# A table of Drude plasma energy, volume per atom and lattice parameter c for crystals of space group Pmm2

The values in the table below are the Drude plasma energy, volume per atom and lattice parameter c of 16 crystals of space group Pmm2, calculated with PBEsol using VASP.

```
crystal  Drude plasma energy (eV)  volume per atom (Å³)  c (Å)
GaInAsN                       3.3                18.594   5.47
Fe3Co                         6.0                 9.805   4.21
CoRu3                         6.3                12.571   4.56
NiIrSi2                       4.7                12.435   4.93
GaSbAsN                       3.6                19.107   5.00
WMoN2                         7.1                10.018   4.93
TiWC2                         4.4                10.433   5.12
NbWC2                         5.0                10.797   5.14
AgPtMo2                       4.5                15.240   4.99
TaVCN                         4.2                 9.919   4.96
CoNiRu2                       5.3                11.970   4.44
PtIrWMo                       5.4                14.784   4.87
WMoC2                         3.8                10.250   5.02
Cu3Au                         7.7                12.961   4.53
VMoN2                         5.0                 9.157   4.82
PtRuW2                        5.5                14.783   4.82
```

The Drude plasma energy tends to move opposite to the lattice parameter c, in the sense that crystals whose lattice parameter c is larger mostly have a lower Drude plasma energy. WMoN2 and CoNiRu2 go against the trend. With a lattice parameter c of 4.93 Å, WMoN2 lies above CoNiRu2 at 4.44 Å, while its Drude plasma energy is higher, at 7.1 eV against 5.3 eV. The Drude plasma energy ranges from 3.3 eV for GaInAsN up to 7.7 eV for Cu3Au.